All values in the following table come from TPSS calculations in VASP 6.6.1 and give the mean nearest-neighbour distance, degree of spin polarisation near the Fermi level and maximum atomic spin moment of 9 crystals that contain manganese.

| crystal | mean nearest-neighbour distance (Å) | degree of spin polarisation (%) | max. spin moment of an atom (μB) |
|---|---|---|---|
| MnNiPdPt (Pmmm) | 2.65 | 8.8 | 3.677 |
| MnGaNi2 (Heusler) | 2.48 | 34.6 | 3.404 |
| MnGaNi2 (I4/mmm) | 2.51 | 8.8 | 3.267 |
| MnPt3 (Cu3Au type) | 2.76 | 21.4 | 3.811 |
| MnAg2Sn (Heusler) | 2.86 | 34.1 | 3.975 |
| MnCo (CsCl type) | 2.45 | 81.5 | 2.804 |
| MnCoPdPt (P4mm) | 2.52 | 5.1 | 3.182 |
| MnZn3 (Cu3Au type) | 2.65 | 29.4 | 2.876 |
| MnFeCoPt (P4mm) | 2.51 | 51.2 | 3.517 |

- There is a general tendency for the maximum atomic spin moment to be larger in crystals whose mean nearest-neighbour distance is larger, with some exceptions.
- One exception to this is MnZn3, which has a larger mean nearest-neighbour distance than MnGaNi2 (Heusler) (2.65 Å against 2.48 Å), yet its maximum atomic spin moment of 2.876 μB is smaller than the 3.404 μB of MnGaNi2 (Heusler).
- Looking at the mean nearest-neighbour distance, the values span from 2.45 Å for MnCo to 2.86 Å for MnAg2Sn.